## Crystals that contain aluminium: mean nearest-neighbour distance, band gap and density

Table entries give the mean nearest-neighbour distance, band gap and density for 13 crystals that contain aluminium. These values come from r2SCAN calculations carried out in the unnamed plane-wave code.

```
crystal         structure  mean nearest-neighbour distance (Å)  band gap (eV)  density (g/cm³)
Sc4Al3Cu            Im-3m                                2.905            0.0              3.6
AlGaIn2Sb4           P3m1                                2.726            0.0              5.2
Al2In3N5            I-4m2                                2.035            0.8              5.8
AlGaIn2S4           I-42m                                2.462            0.2              4.0
BeAl2SiAs4          I-42m                                2.343            1.5              3.9
AlCuPt2             I-4m2                                2.653            0.0             14.2
Al6Ru                 R-3                                2.694            0.0              4.2
AlGa3P4              P3m1                                2.361            1.8              3.7
TiNb2Al            P4/mmm                                2.817            0.0              6.4
Al4In4Sb3AsP4         R3m                                2.474            0.7              4.4
YScAl2In4N8          Fmm2                                2.195            1.1              6.7
BaMg3Nb2Al2O12       I4mm                                1.928            1.3              4.1
Al3NiRu2           P4/mmm                                2.542            0.0              7.4
```

Where the mean nearest-neighbour distance is larger, the band gap is mostly smaller. The tendency does not hold for AlGa3P4 and Al2In3N5. Of the two, AlGa3P4 has the larger mean nearest-neighbour distance, at 2.361 Å compared with 2.035 Å. Its band gap, however, is larger: 1.8 eV compared with 0.8 eV.